This table holds calculated formation energy, mean nearest-neighbour distance, density and maximum zone-centre phonon frequency without LO shift for 16 crystals of space group P-6m2. The method is SevenNet-0, and the program is SevenNet.

\begin{tabular}{lrrrr}
\hline
crystal & formation energy (eV/atom) & mean nearest-neighbour distance (Å) & density (g/cm³) & max. phonon at Γ, no LO shift (cm⁻¹) \\
\hline
TiNbN2 & -1.3099 & 2.1818 & 6.680 & 597.9 \\
TaNb3N4 & -1.0137 & 2.2149 & 9.832 & 557.7 \\
TaNbN2 & -1.0085 & 2.2328 & 11.371 & 602.8 \\
Ba2AuPtAs2 & -0.9946 & 2.8892 & 8.234 & 140.5 \\
Ta3V2N5 & -0.9612 & 2.1691 & 11.636 & 567.3 \\
Ti2TaSiC2 & -0.8330 & 2.2322 & 7.334 & 649.1 \\
Cd2AsF & -0.7876 & 2.6136 & 5.513 & 191.2 \\
TaWCN & -0.3399 & 2.2106 & 14.743 & 604.3 \\
VWC2 & -0.2661 & 2.1474 & 10.858 & 712.5 \\
Ta2W3C5 & -0.1239 & 2.2227 & 14.615 & 641.3 \\
W3Mo2C5 & -0.0928 & 2.1963 & 12.677 & 749.8 \\
Co4GeSn & 0.0071 & 2.4196 & 9.268 & 261.7 \\
In3Ni8Bi & 0.0113 & 2.5446 & 9.789 & 207.4 \\
MnCo3 & 0.0320 & 2.4373 & 9.290 & 307.0 \\
Co3Ag5Ru2 & 0.1737 & 2.6461 & 10.044 & 309.2 \\
Ta3Cu5 & 0.2833 & 2.4602 & 12.201 & 271.8 \\
\hline
\end{tabular}

The mean nearest-neighbour distance ranges from 2.1474 Å for VWC2 up to 2.8892 Å for Ba2AuPtAs2. Crystals with a larger mean nearest-neighbour distance mostly have a lower maximum zone-centre phonon frequency without LO shift.

Ta3V2N5 and Ti2TaSiC2 are one counterexample. The mean nearest-neighbour distance of Ti2TaSiC2 (2.2322 Å) is larger than that of Ta3V2N5 (2.1691 Å), but the maximum zone-centre phonon frequency without LO shift of Ti2TaSiC2 (649.1 cm⁻¹) is higher than that of Ta3V2N5 (567.3 cm⁻¹). Another pair that does not fit is TaNbN2 and TaNb3N4. With 2.2328 Å against 2.2149 Å, TaNbN2 has the larger mean nearest-neighbour distance. Its maximum zone-centre phonon frequency without LO shift, however, is higher: 602.8 cm⁻¹ for TaNbN2 against 557.7 cm⁻¹ for TaNb3N4. Not all of these crystals are necessarily makeable, and the calculations do not show which are. Some exist only on paper.